We calculate the band gaps of 7 crystals of space group P6_3/mmc that contain oxygen with PW91, running FLEUR, and collect the results in this table. We take the crystal structures from relaxations carried out with PBEsol. The formula alone fixes the mean atomic mass, so this column is not a calculated result. As a rule, PW91 underestimates band gaps compared with measurements.

\begin{tabular}{lrr}
\hline
crystal & mean atomic mass (u) & band gap (eV) \\
\hline
LiO & 11.5 & 2.238 \\
InCuO2 & 52.6 & 0.389 \\
AlCuO2 & 30.6 & 1.993 \\
ScGaO3 & 32.5 & 2.929 \\
GaCuO2 & 41.3 & 0.982 \\
LuGaO3 & 58.5 & 2.478 \\
CuScO2 & 35.1 & 2.362 \\
\hline
\end{tabular}

- The table's largest band gap belongs to ScGaO3 (2.929 eV), its smallest to InCuO2 (0.389 eV).
- The band gap and the mean atomic mass show no clear relation in this table.
- The band gap falls steadily as one element moves down its group: AlCuO2 1.993 eV, GaCuO2 0.982 eV, InCuO2 0.389 eV.
- For the 4 crystals that contain copper, the band gap averages 1.431 eV, compared with 2.548 eV for the rest.